This table holds calculated values of density and minimum optical phonon frequency for 17 crystals that contain carbon. The calculations used GFN1-xTB and were run in tblite.

```
crystal          density (g/cm³)  min. optical phonon at Γ (cm⁻¹)
Ti5C2N3 (C2/m)               5.4                           187.53
PbC11 (P-6m2)                3.9                         -1084.11
Si2GeC (P-4m2)               3.6                           155.35
SiC7 (P-43m)                 3.3                           498.44
TiC (P6_3mc)                 4.7                           -37.02
Ge5C3 (Amm2)                 5.3                          -780.34
Ge7C (Amm2)                  4.8                          -109.48
NbSi3C4 (P-4m2)              3.9                           132.01
HfTi3CN3 (P4mm)              8.0                           108.34
HfSi3C4 (Amm2)               5.2                           104.67
Ge3C (P-4m2)                 5.2                            78.18
Si3Ge2PbC2 (Pm)              5.4                            75.47
GeC (P6_3mc)                 5.7                           100.17
Ge3C (P2_1/m)                5.1                          -711.09
Si5Ge3C4 (P3m1)              3.6                          -483.11
Ti5WC3 (Cm)                  6.9                           129.23
Ge4PbC3 (P3m1)               6.6                            46.85
```

- The density is highest for HfTi3CN3 at 8.0 g/cm³ and lowest for SiC7 at 3.3 g/cm³.
- Knowing the minimum optical phonon frequency of a crystal here says little about its density.
- Among the 4 crystals that contain titanium, the density averages 6.2 g/cm³. Outside this group the average is 4.7 g/cm³.

In the phonon table, imaginary frequencies are written as negative numbers. Their presence means that this form of the structure is not stable.